### Calculated band gaps of crystals that contain sulfur

For 9 crystals that contain sulfur, the band gaps are given in the following table. The values were obtained from calculations with revTPSS in VASP. The structures were not relaxed in these calculations. They had already been relaxed with PBE. No calculation is needed for the mean atomic mass, since it follows from the formula of each crystal.

```
crystal               band gap (eV)  mean atomic mass (u)
ZnCdSeS (I2_12_12_1)           1.20                 72.21
ZnPb3Se3S (R3m)                1.06                119.49
SnS (Pnma)                     0.91                 75.38
Cd6Te2SeS3 (P31m)              0.47                 92.07
Cd4TeS3 (Amm2)                 0.38                 84.18
Hg6Te2SeS3 (P31m)              0.00                136.16
Mn2TeS (R3m)                   0.00                 67.38
GaAuTeS (R3m)                  0.00                106.59
K2TaNbS6 (Pmm2)                0.00                 54.44
```

When the mean band gap is taken separately, 0.17 eV is obtained for the 5 crystals that contain tellurium and 0.79 eV for the others. No clear relation between band gap and mean atomic mass can be seen in this table.